Crystals that contain aluminium and their minimum direct gaps

For 15 crystals that contain aluminium, we calculated the minimum direct gaps with PBEsol, running CP2K 2026.2. Here is what came out. Before these calculations, we relaxed all structures with PBE. The mean atomic mass needs no calculation, since the formula fixes it. Not every crystal in this list is known to be makeable, and calculations like these cannot tell us. Some exist only on paper.

| crystal | mean atomic mass (u) | minimum direct gap (eV) |
|---|---|---|
| AlNO4 (P3_121) | 17 | 5.271 |
| Al2O3 (R-3c) | 20 | 5.705 |
| Al3GaO6 (R-3) | 25 | 4.443 |
| Sc3AlO6 (R3) | 26 | 4.393 |
| AlGaO3 (R-3) | 29 | 3.728 |
| GaAlN2 (Pca2_1) | 31 | 2.815 |
| ScAl2BiO6 (R3) | 40 | 2.991 |
| LuYAl2O6 (P4/mmm) | 41 | 3.522 |
| SrHfAl2O6 (R32) | 42 | 3.695 |
| Sr2AlSbO6 (Fm-3m) | 42 | 1.787 |
| AlGa2InP4 (Cm) | 51 | 1.311 |
| Lu2AlGa2N5 (I4mm) | 59 | 0.169 |
| AlInAsP (Pmm2) | 62 | 0.782 |
| LaAlBi2O6 (R3) | 68 | 2.749 |
| AlGa5As6 (Cm) | 69 | 0.218 |

On the whole, the mean atomic mass goes down as the minimum direct gap goes up, although some crystals may not fit the trend. Compare SrHfAl2O6 with GaAlN2. The minimum direct gap is larger for SrHfAl2O6 (3.695 eV against 2.815 eV), but the mean atomic mass of SrHfAl2O6 is higher (42 u against 31 u).

Averaged over the 10 crystals that contain oxygen, the minimum direct gap is 3.828 eV. The other crystals average 1.059 eV. Al2O3 comes out on top for minimum direct gap with 5.705 eV, while Lu2AlGa2N5 sits at the bottom with 0.169 eV.